# Results for crystals of four elements: density and Debye temperature

The table gives density and Debye temperature of 8 crystals of four elements. These are calculated values, obtained with PBEsol in VASP.

| crystal | structure | density (g/cm³) | elastic Debye temperature (K) |
|---|---|---|---|
| Ta2NbCN2 | P3m1 | 12.6 | 618.1 |
| HfV2CN2 | I4/mmm | 9.1 | 626.8 |
| BiCN2F | Cmcm | 7.1 | 343.2 |
| Ba2MgSO6 | Fm-3m | 6.0 | 519.2 |
| YGaCu2O4 | P-3m1 | 5.5 | 359.2 |
| GaBSbP | P3m1 | 5.1 | 441.0 |
| Al3BiSbAs | P3m1 | 4.8 | 262.9 |
| MgGeSbAs | I2_12_12_1 | 4.4 | 237.4 |

The density of Ta2NbCN2 is the highest in the set (12.6 g/cm³). The density of MgGeSbAs is the lowest (4.4 g/cm³). Crystals with a higher Debye temperature mostly have a higher density as well. GaBSbP and BiCN2F go against this. GaBSbP has the higher Debye temperature (441.0 K against 343.2 K), yet its density is lower: 5.1 g/cm³ against 7.1 g/cm³. Ta2NbCN2 and HfV2CN2 have nearly the same Debye temperature (618.1 K and 626.8 K). Their density differs clearly: 12.6 g/cm³ against 9.1 g/cm³.